**Table of density and mean nearest-neighbour distance for crystals that contain zinc**

Listed here are 13 crystals that contain zinc with their density and mean nearest-neighbour distance, all calculated with PET-OMat-S using UPET.

```
crystal             density (g/cm³)  mean nearest-neighbour distance (Å)
Mg3Zn3Al4N8 (C2)               3.92                                 1.95
MgZnO2 (P4/nmm)                5.08                                 2.13
Cu2ZnSnS4 (Ama2)               4.44                                 2.32
ZnBe2CdSe4 (Cm)                4.92                                 2.33
Zn5Te2S3 (C2)                  4.78                                 2.43
ZnNi (CsCl type)               8.57                                 2.50
MgZn3Te2SeS (Pm)               4.60                                 2.50
Zr2Zn5Pd5 (Cm)                 8.78                                 2.60
ZnCd4Se5 (I-4m2)               5.29                                 2.63
ZnRe (CsCl type)              14.78                                 2.64
ZnGa2Te4 (I-42m)               5.38                                 2.68
ZnPbSeS (P4/mmm)               6.69                                 2.84
ZnPb2TeSe2 (P-3m1)             7.63                                 2.97
```

The largest mean nearest-neighbour distance in the table belongs to ZnPb2TeSe2, at 2.97 Å, and the smallest to Mg3Zn3Al4N8, at 1.95 Å. There is a general tendency for a larger mean nearest-neighbour distance to be accompanied by a higher density. The tendency does not hold for MgZn3Te2SeS and MgZnO2. Here the crystal with the larger mean nearest-neighbour distance, MgZn3Te2SeS (2.50 Å against 2.13 Å), has the lower density (4.60 g/cm³ against 5.08 g/cm³). The comparison of ZnGa2Te4 with ZnNi gives a further exception. The mean nearest-neighbour distance is 2.68 Å for ZnGa2Te4 and 2.50 Å for ZnNi, so ZnGa2Te4 has the larger mean nearest-neighbour distance, yet its density of 5.38 g/cm³ is lower than the value of 8.57 g/cm³ for ZnNi. Although their mean nearest-neighbour distances are almost equal, at 2.64 Å and 2.68 Å, ZnRe and ZnGa2Te4 differ clearly in density: 14.78 g/cm³ against 5.38 g/cm³.